The table lists the densities of states near the Fermi level of 7 crystals of space group P3m1, calculated with LDA in VASP 6.6.1. Structural relaxation preceded these calculations and was carried out with PBE+D3(BJ). No calculation is involved in the mean atomic mass, which is determined by the formula.

| crystal | mean atomic mass (u) | DOS within 0.2 eV of the Fermi level (states/eV per atom) |
|---|---|---|
| Nb2SeS3 | 60 | 0.9 |
| Ta2Se3S | 105 | 0.8 |
| PtWTeS3 | 100 | 0.5 |
| TaVSe2S2 | 76 | 0.7 |
| VInSe2S2 | 65 | 0.7 |
| ZrTi2Se5S | 68 | 0.3 |
| VMo2Se3S3 | 64 | 0.3 |

The mean atomic mass of VInSe2S2 (65 u) is close to that of VMo2Se3S3 (64 u), whereas the density of states near the Fermi level differs markedly, at 0.7 states/eV per atom and 0.3 states/eV per atom. Within this set, the density of states near the Fermi level does not follow the mean atomic mass in any clear way.